Overview of the calculated band gap, Poisson's ratio and Young's modulus of crystals of space group I-4m2

The table reports band gap, Poisson's ratio and Young's modulus for 11 crystals of space group I-4m2. These values were not measured but calculated, with LDA in CP2K 2026.2.

```
crystal   band gap (eV)  Poisson's ratio  Young's modulus (GPa)
B3PN2               1.2           0.1392                 607.04
AlGa2N3             2.6           0.2588                 289.73
Si4GeSn             0.3           0.2233                 135.60
AlGa2P3             1.5           0.2502                 134.26
Ga2CuPS2            0.4           0.2932                 114.82
AlGa2As3            0.9           0.2474                 111.82
Ge5Pb               0.0           0.2327                  98.33
AlGa2Sb3            0.5           0.2499                  84.34
In3As2P             0.0           0.2972                  76.58
Cd5Se2S3            0.6           0.3691                  47.87
Hg5TeSe4            0.0           0.3795                  39.53
```

Across the table, a higher Young's modulus mostly coincides with a lower Poisson's ratio. One deviation is seen for AlGa2N3 compared with Ge5Pb: the Young's modulus is higher for AlGa2N3 (289.73 GPa) than for Ge5Pb (98.33 GPa), whereas the Poisson's ratio of AlGa2N3 (0.2588) is higher than that of Ge5Pb (0.2327). Ga2CuPS2 and AlGa2Sb3 likewise run counter to the trend, since for Ga2CuPS2 a higher Young's modulus (114.82 GPa versus 84.34 GPa) is accompanied by a higher Poisson's ratio (0.2932 versus 0.2499).